Calculated elastic constant C44, minimum optical phonon frequency and Young's modulus of crystals of three elements

Given below are elastic constant C44, minimum optical phonon frequency and Young's modulus of 13 crystals of three elements, as calculated with PBEsol using SIESTA. The mean atomic mass column is fixed by composition and is not a result of the calculations.

| crystal | structure | C44 (GPa) | mean atomic mass (u) | min. optical phonon at Γ (cm⁻¹) | Young's modulus (GPa) |
|---|---|---|---|---|---|
| YH2Cl | P6/mmm | 2.2 | 31.59 | -39.6 | 61 |
| Tl2SnF6 | Fm-3m | 7.1 | 71.27 | 43.0 | 20 |
| MgNi4S6 | R-3 | 38.4 | 41.04 | 125.3 | 102 |
| HfSiC2 | P3m1 | 45.5 | 57.65 | 160.4 | 171 |
| Cd2TeS | P3m1 | 10.5 | 96.12 | 26.0 | 36 |
| Ge2SeS | P4/mmm | 26.5 | 64.07 | -107.7 | 112 |
| NaTaO2 | P6_3/mmc | 80.7 | 58.98 | 60.1 | 279 |
| Mg7Se2S5 | I-4m2 | 24.0 | 34.88 | 45.6 | 45 |
| Ag2WO4 | spinel | 12.3 | 66.23 | 51.9 | 39 |
| SiGeSn2 | P3m1 | 22.1 | 84.53 | 36.4 | 57 |
| TaFeSb | half-Heusler | 82.1 | 119.52 | 184.7 | 249 |
| Na4LiBr5 | I4/mmm | 9.7 | 49.84 | 31.5 | 33 |
| KSnP | P6_3mc | 18.4 | 62.93 | 41.6 | 51 |

TaFeSb has the highest elastic constant C44 in the table, at 82.1 GPa. YH2Cl has the lowest, at 2.2 GPa. Where the Young's modulus is higher, the elastic constant C44 is usually higher as well. Against this trend, the elastic constant C44 of YH2Cl (2.2 GPa) is lower than that of Ag2WO4 (12.3 GPa), even though the Young's modulus of YH2Cl (61 GPa) is higher than that of Ag2WO4 (39 GPa).

In the phonon table, an imaginary frequency is listed as a negative value. Such a mode means that the structure is unstable as given.